Listed below are the surface energy, minimum direct gap and ionisation energy of 11 films with (11-20) faces that contain selenium. The numbers come from calculations with PBEsol as the method and Quantum ESPRESSO as the code.

| crystal | crystal structure | film | surface energy (J/m²) | minimum direct gap (eV) | ionisation energy (eV) |
|---|---|---|---|---|---|
| MgSe(11-20) | wurtzite | 10.5 Å | 0.47 | 2.765 | 6.27 |
| Cd2SeS(11-20) | R3m | 4.2 Å | 0.31 | 1.967 | 5.83 |
| Cd2HgSeS2(11-20) | P3m1 | 6.3 Å | 0.36 | 1.312 | 5.63 |
| Cd4HgSe4S(11-20) | R3m | 6.4 Å | 0.34 | 1.277 | 5.56 |
| GeSb2Se4(11-20) | R-3m | 3.8 Å | 0.06 | 1.283 | 5.22 |
| NaBiSe2(11-20) | R3m | 7.4 Å | 0.20 | 1.465 | 5.15 |
| CdPbSe2(11-20) | R-3m | 4.2 Å | 0.25 | 1.949 | 5.08 |
| Pb5Se2S3(11-20) | R-3m | 4.2 Å | 0.27 | 1.655 | 4.82 |
| Pb5Te4Se(11-20) | R-3m | 9.0 Å | 0.33 | 0.953 | 4.76 |
| GeSnSeS(11-20) | R3m | 8.0 Å | 0.27 | 0.807 | 4.71 |
| Pb5Te2Se2S(11-20) | R3m | 6.6 Å | 0.50 | 0.659 | 4.59 |

- No crystal here exceeds MgSe(11-20) in minimum direct gap, which reaches 2.765 eV, and none falls below Pb5Te2Se2S(11-20), which comes to 0.659 eV.
- The minimum direct gap and the ionisation energy move mostly in the same direction: a larger minimum direct gap usually goes with a higher ionisation energy.
- The minimum direct gap of Pb5Se2S3(11-20) is larger than that of Cd4HgSe4S(11-20), 1.655 eV compared with 1.277 eV, and still its ionisation energy is lower: 4.82 eV for Pb5Se2S3(11-20), 5.56 eV for Cd4HgSe4S(11-20).
- The comparison of CdPbSe2(11-20) with Cd2HgSeS2(11-20) shows yet another exception of the same kind. With 1.949 eV, CdPbSe2(11-20) has the larger minimum direct gap (against 1.312 eV for Cd2HgSeS2(11-20)), and still its ionisation energy, 5.08 eV, is lower than the 5.63 eV obtained for Cd2HgSeS2(11-20).